Using UPET 0.3.1 with PET-OMat-S, we calculated the shear modulus and volume per atom of 12 crystals that contain aluminium. The results are tabulated here.

| crystal | structure | shear modulus (GPa) | volume per atom (Å³) |
|---|---|---|---|
| ZnAlCdAgS4 | I-4 | 23 | 22.289 |
| AlGa2InSb4 | Pc | 24 | 31.679 |
| AlIn4As3P2 | R3m | 29 | 27.080 |
| Al4CdAs4Se | R3m | 34 | 24.584 |
| Al5GaSb2As3P | Pm | 35 | 25.171 |
| AlAs | zinc blende | 40 | 23.556 |
| TiAlCoPt | P4mm | 48 | 14.129 |
| Al2PdO4 | spinel | 50 | 10.720 |
| YAl8Ru4 | I4/mmm | 68 | 15.982 |
| Al6Ni3PtRu2 | Cm | 74 | 13.001 |
| Al5Fe2Ni3 | C2/m | 82 | 11.877 |
| Sc3Al3In2N8 | C2/m | 123 | 10.855 |

Crystals with a higher shear modulus tend to have a smaller volume per atom. Compared with ZnAlCdAgS4, Al5GaSb2As3P has a higher shear modulus (35 GPa versus 23 GPa) and yet a larger volume per atom (25.171 Å³ versus 22.289 Å³). The trend is also broken by Al6Ni3PtRu2, whose shear modulus (74 GPa) is higher than that of Al2PdO4 (50 GPa) but whose volume per atom (13.001 Å³) is larger than the 10.720 Å³ found for Al2PdO4.